We ran PET-OMAD-S calculations in UPET 0.3.1 for 8 crystals that contain boron, and the table gives their transverse speed of sound, Grüneisen parameter and formation energy. The mean atomic mass is fixed by the chemical formula rather than computed.

| crystal | transverse speed of sound (km/s) | mean atomic mass (u) | Grüneisen parameter at 300 K | formation energy (eV/atom) |
|---|---|---|---|---|
| HfTi2B6 (R-3m) | 5.686 | 38 | 1.2 | -1.08 |
| YRh3B (Pm-3m) | 2.980 | 82 | 1.7 | -0.79 |
| Y2HfB6 (R-3m) | 4.924 | 47 | 1.5 | -0.75 |
| GaBPN (P3m1) | 4.957 | 31 | 0.8 | -0.48 |
| BP (zinc blende) | 6.673 | 21 | 0.6 | -0.44 |
| Y2MgB6 (R-3m) | 5.437 | 30 | 1.3 | -0.44 |
| HfB (rock salt) | 3.068 | 95 | 1.7 | -0.43 |
| GaB2P3 (P3m1) | 4.153 | 31 | 0.6 | -0.22 |

For the 3 crystals that contain phosphorus, the mean Grüneisen parameter is 0.7. For all other crystals it is 1.5. Crystals with a higher mean atomic mass mostly have a larger Grüneisen parameter as well. The tendency does not hold for GaBPN and Y2MgB6. The mean atomic mass of GaBPN is higher, at 31 u against 30 u, but its Grüneisen parameter is smaller: 0.8 against 1.3.